# Table of band gaps for crystals that contain magnesium

Calculations with LAK in VASP 6.6.1 gave band gaps for 14 crystals that contain magnesium. The table collects the results. Relaxation of the structures was done separately, with r2SCAN. The column of mean atomic mass needs no calculation. The formula fixes it.

```
crystal     structure  band gap (eV)  mean atomic mass (u)
SrMg3        P6_3/mmc           0.00                 40.13
YMg2         P6_3/mmc           0.00                 45.84
MgHg2S3          P3m1           0.84                 86.94
MgZn7O8            Cm           1.76                 38.12
MgZn2O3          P3m1           1.90                 33.84
Mg2VO3           Immm           2.38                 24.59
MgSiAs2         I-42d           1.81                 50.56
MgZn3C4N8        R-3m           2.66                 23.78
MgO         rock salt           5.93                 20.15
MgZn2O3          Imm2           2.21                 33.84
Mg2Sc3AlO8       R-3m           4.98                 24.18
Mg2Cu            Fddd           0.00                 37.39
Mg4SnSe3S2       R-3m           1.39                 51.70
Mg3ZnCl8           P1           5.68                 35.16
```

Where the band gap is larger, the mean atomic mass is usually lower. One exception is MgSiAs2. Its band gap of 1.81 eV exceeds the 0.00 eV of Mg2Cu. Its mean atomic mass, 50.56 u, is nevertheless higher than the 37.39 u of Mg2Cu.